### Crystals that contain oxygen: maximum atomic spin moments

This table summarises the maximum atomic spin moments of 14 crystals that contain oxygen. The values are not measured but were calculated with r2SCAN in GPAW 26.7.0. It should be kept in mind that the mean atomic mass is determined by the formula, not by the calculations.

```
crystal            mean atomic mass (u)  max. spin moment of an atom (μB)
ScFeAu2O4 (C2/m)                   69.8                              4.03
HfNiO3 (R3c)                       57.0                              1.64
Sr2NiWO6 (Fm-3m)                   51.4                              1.71
NiRh2O4 (spinel)                   46.9                              1.50
TiTaNb2O8 (Pmmm)                   45.2                              0.43
FeSbO3 (R3m)                       45.1                              3.96
Sr2VO4 (I4/mmm)                    41.5                              0.98
Zn5CuO6 (P3m1)                     40.5                              0.64
Mn3TeO6 (R-3)                      38.8                              4.44
Sr3Mn2O8 (R-3m)                    38.5                              1.69
NbV2SnO8 (Immm)                    36.8                              1.42
Zn2Co3O8 (P6_3mc)                  33.5                              0.69
TiAlO3 (R3c)                       24.6                              0.81
Na4FeO3 (Cc)                       24.5                              3.44
```

- In these data, knowledge of the mean atomic mass gives little indication of the maximum atomic spin moment.
- At the extremes of the table are Mn3TeO6, whose maximum atomic spin moment of 4.44 μB is the largest maximum atomic spin moment listed, and TiTaNb2O8, whose maximum atomic spin moment of 0.43 μB is the smallest maximum atomic spin moment.
- With a mean atomic mass of 38.8 u, Mn3TeO6 closely matches Sr3Mn2O8 (38.5 u), but the maximum atomic spin moment of Mn3TeO6, 4.44 μB, is clearly distinct from the 1.69 μB of Sr3Mn2O8.
- Of the crystals in the table, 3 contain iron. Their mean maximum atomic spin moment is 3.81 μB, while that of the remaining crystals is 1.45 μB.